Computed density and volume per atom for a set of crystals that contain cadmium

The following table summarises calculated density and volume per atom for 12 crystals that contain cadmium, obtained with PBEsol in Quantum ESPRESSO 7.5. The mean atomic mass given in the table is not a calculated result but follows directly from the chemical formula.

```
crystal      structure  density (g/cm³)  volume per atom (Å³)  mean atomic mass (u)
ZrCdH6            R-3m              5.8                 7.484                  26.2
Mg2Zn3Cd3O8         Pm              5.5                13.339                  44.4
MgZnCdS3        C222_1              3.7                22.050                  49.7
CdRh2O4         spinel              7.5                12.063                  54.6
CdO          rock salt              8.2                13.001                  64.2
Zn2CdSeS2        I-4m2              4.9                21.997                  64.4
InCdPS             R3m              4.8                25.030                  72.6
ZnCd3Se4          Pmm2              5.6                26.591                  89.8
CdHgAs4           F222              6.8                25.011                 102.1
Cd4Te3Se            Pm              5.8                32.754                 113.9
Cd2AgAu        Heusler             12.2                18.093                 132.4
CdPbTe2            R3m              6.0                39.666                 143.7
```

The volume per atom and the mean atomic mass broadly rise together. Where the volume per atom is larger, the mean atomic mass is usually higher too. Comparing InCdPS with Cd2AgAu shows a departure from the tendency: InCdPS has the larger volume per atom (25.030 Å³ versus 18.093 Å³) but the lower mean atomic mass (72.6 u versus 132.4 u). Mg2Zn3Cd3O8 and CdRh2O4 also go against the tendency. Although the volume per atom of Mg2Zn3Cd3O8 is larger (13.339 Å³ compared with 12.063 Å³ for CdRh2O4), its mean atomic mass of 44.4 u is lower than the 54.6 u found for CdRh2O4. Separating the table into the 3 crystals that contain oxygen and the rest gives mean values of the volume per atom of 12.801 Å³ and 24.297 Å³ respectively.